**Films that contain silicon: ionisation energy, electron affinity and minimum direct gap**

Using PBE as implemented in CP2K, the ionisation energy, electron affinity and minimum direct gap were calculated for 11 films that contain silicon. The results are shown below.

| crystal | crystal structure | film | ionisation energy (eV) | electron affinity (eV) | minimum direct gap (eV) |
|---|---|---|---|---|---|
| SrSiN2(010) | P2_1/c | 3.6 Å | 3.022 | 1.526 | 1.5 |
| SiC(110) | zinc blende | 6.2 Å, H-capped | 5.174 | 2.459 | 2.7 |
| GeSiC2(110) | I-42d | 11.1 Å, H-capped | 4.782 | 2.696 | 2.1 |
| Si3Pb2C5(100) | C2 | 15.0 Å | 4.030 | 3.071 | 1.0 |
| SiGe5(11-20) | P3m1 | 6.0 Å, H-capped | 4.653 | 3.402 | 1.5 |
| SrCaAl4Si4(11-20) | – | 8 Å, Ca at the surface | 4.138 | 3.556 | 1.0 |
| SiGe(110) | zinc blende | 21.8 Å, H-capped | 4.440 | 3.643 | 0.8 |
| SiS2(110) | – | 14 Å, S at the surface | 6.768 | 4.289 | 2.5 |
| ZnSiN2(11-20) | R3m | 7.7 Å | 5.548 | 4.338 | 1.2 |
| SiO2(0001) | P3_221 | 9.1 Å | 8.539 | 4.638 | 4.0 |
| HfSiO4(110) | F-43m | 8.7 Å | 5.850 | 5.057 | 0.8 |

On the whole, a higher ionisation energy goes with a larger electron affinity in this table. Check SiC(110) and SrCaAl4Si4(11-20) for yourself. SiC(110) has the higher ionisation energy (5.174 eV, against 4.138 eV for SrCaAl4Si4(11-20)), yet its electron affinity (2.459 eV) is smaller than that of SrCaAl4Si4(11-20) (3.556 eV).

Of the crystals in the table, HfSiO4(110) has the largest electron affinity, 5.057 eV, and SrSiN2(010) the smallest, 1.526 eV. The 3 crystals that contain carbon have a mean electron affinity of 2.742 eV. The others have a mean of 3.806 eV.